The table lists the maximum zone-centre phonon frequency without LO shift, volume per atom and density of 21 crystals of two elements, calculated with PW91 in SIESTA. The mean atomic mass is fixed by the formula and is not an output of the calculations.

```
crystal,structure,"max. phonon at Γ, no LO shift (cm⁻¹)",mean atomic mass (u),volume per atom (Å³),density (g/cm³)
Na3As,Fm-3m,167.54,36.0,23.1,2.6
Li5Zr2,R-3m,414.29,31.0,19.8,2.6
AlAs,zinc blende,350.36,51.0,23.9,3.5
Sr3In,Fm-3m,115.16,94.4,39.4,4.0
Na3Bi,Fm-3m,167.56,69.5,28.6,4.0
ScN,rock salt,290.20,29.5,11.5,4.3
Ti2O3,R-3c,533.59,28.7,10.5,4.5
CdS,zinc blende,234.50,72.2,25.6,4.7
TiC,rock salt,508.93,29.9,10.2,4.9
CoSi2,fluorite,325.76,38.4,13.0,4.9
NaSn2,I4/mmm,169.71,86.8,28.6,5.0
CdSe,zinc blende,164.36,95.7,29.2,5.4
ZnTe,wurtzite,188.39,96.5,29.2,5.5
RuSi2,fluorite,242.68,52.4,15.6,5.6
CrN,rock salt,192.75,33.0,9.1,6.0
TiZn,CsCl type,237.36,56.6,15.4,6.1
Ni3B,R-3c,663.01,46.7,10.1,7.7
TiRu,CsCl type,217.63,74.5,14.7,8.4
MnFe3,Pmm2,282.86,55.6,10.3,9.0
IrSn2,fluorite,146.09,143.2,22.5,10.6
IrO2,Pa-3,678.43,74.7,9.9,12.5
```

Where the volume per atom is larger, the maximum zone-centre phonon frequency without LO shift is mostly lower. The tendency does not hold for Li5Zr2 and CrN. Although Li5Zr2 has the larger volume per atom of the two (19.8 Å³, 9.1 Å³), its maximum zone-centre phonon frequency without LO shift of 414.29 cm⁻¹ is higher than the 192.75 cm⁻¹ of CrN. The tendency also fails for AlAs and TiRu. Although AlAs has the larger volume per atom of the two (23.9 Å³, against 14.7 Å³ for TiRu), its maximum zone-centre phonon frequency without LO shift is higher: 350.36 cm⁻¹ as opposed to 217.63 cm⁻¹. Of all the entries, IrO2 has the highest maximum zone-centre phonon frequency without LO shift, at 678.43 cm⁻¹. The lowest is that of Sr3In, at 115.16 cm⁻¹.

Volumes from PW91 tend to be slightly larger than measured ones, which makes the densities slightly too low.